# Data for crystals that contain fluorine: calculated band gap and mean nearest-neighbour distance

This table collects calculated band gap and mean nearest-neighbour distance for 6 crystals that contain fluorine. The method throughout is PBEsol, and the program is VASP 6.6.1. The mean atomic mass listed here follows from the formula alone and is not an output of the calculations.

<table>
<tr><th>crystal</th><th>band gap (eV)</th><th>mean nearest-neighbour distance (Å)</th><th>mean atomic mass (u)</th></tr>
<tr><td>Sr2Ti2Bi2OF2 (I4/mmm)</td><td>0.000</td><td>2.42</td><td>82.55</td></tr>
<tr><td>KAlF4 (P4/mbm)</td><td>7.072</td><td>1.97</td><td>23.68</td></tr>
<tr><td>MnAgF3 (cubic perovskite)</td><td>0.000</td><td>2.20</td><td>43.96</td></tr>
<tr><td>ZrMnF6 (Fm-3m)</td><td>2.367</td><td>2.02</td><td>32.52</td></tr>
<tr><td>NaLi2F3 (P2_1/m)</td><td>7.468</td><td>2.02</td><td>15.64</td></tr>
<tr><td>CsScTl2F6 (I4/m)</td><td>3.977</td><td>2.25</td><td>70.06</td></tr>
</table>

The band gap and the mean atomic mass tend to run in opposite directions here. Where the band gap is larger, the mean atomic mass is mostly lower. CsScTl2F6 and MnAgF3 show an exception. The band gap is larger for CsScTl2F6 (3.977 eV, against 0.000 eV for MnAgF3), yet the mean atomic mass of CsScTl2F6 is higher: 70.06 u against 43.96 u.